Computed volumes per atom, crystals of space group Pnma

Scope: 10 crystals of space group Pnma. Quantities: volumes per atom. Method: PET-OMat-S, run in UPET. No calculation is needed for the mean atomic mass, which follows from the formula.

```
crystal  mean atomic mass (u)  volume per atom (Å³)
LaPtSn                 150.90                  24.4
CaCuBi                 104.20                  24.3
AgPSe                   72.61                  23.4
NaAgSe                  69.94                  22.0
LaScO3                  46.37                  13.6
Ni2Ge                   63.34                  11.9
MgSnO3                  38.20                  11.4
Co2P                    49.61                  10.7
HfO2                    70.16                  10.0
Ni3B                    46.72                   9.4
```

- Sorting by mean atomic mass shows a tendency: a higher mean atomic mass is usually paired with a larger volume per atom.
- One exception is HfO2 against LaScO3: HfO2 has the higher mean atomic mass (70.16 u against 46.37 u), yet its volume per atom is smaller (10.0 Å³ against 13.6 Å³).
- The 3 crystals that contain oxygen have a mean volume per atom of 11.7 Å³. The others average 18.0 Å³.